Calculations with RPBE, performed in SIESTA, provide the minimum direct gaps of the 9 crystals of space group P3m1 gathered in the following table. The crystal structures entering these calculations had been relaxed with PBE in a prior step. The column for mean atomic mass is derived from the chemical formula rather than from the calculations.

```
crystal      minimum direct gap (eV)  mean atomic mass (u)
Zn2Cd2HgSe5                     0.29                  95.1
SiGe                            0.76                  50.4
AlGa5In2N8                      0.68                  44.8
Ga3In3B2N8                      0.15                  43.0
Sc3In3B2N8                      0.47                  38.3
Si5SnC6                         2.47                  27.6
Si5GeC6                         3.15                  23.8
AlB2P3                          1.53                  23.6
SiC                             2.92                  20.0
```

A larger minimum direct gap generally goes along with a lower mean atomic mass in this set. Among the departures from this tendency is SiGe. Its minimum direct gap of 0.76 eV exceeds the 0.15 eV of Ga3In3B2N8, whereas its mean atomic mass (50.4 u) is higher than the 43.0 u found for Ga3In3B2N8.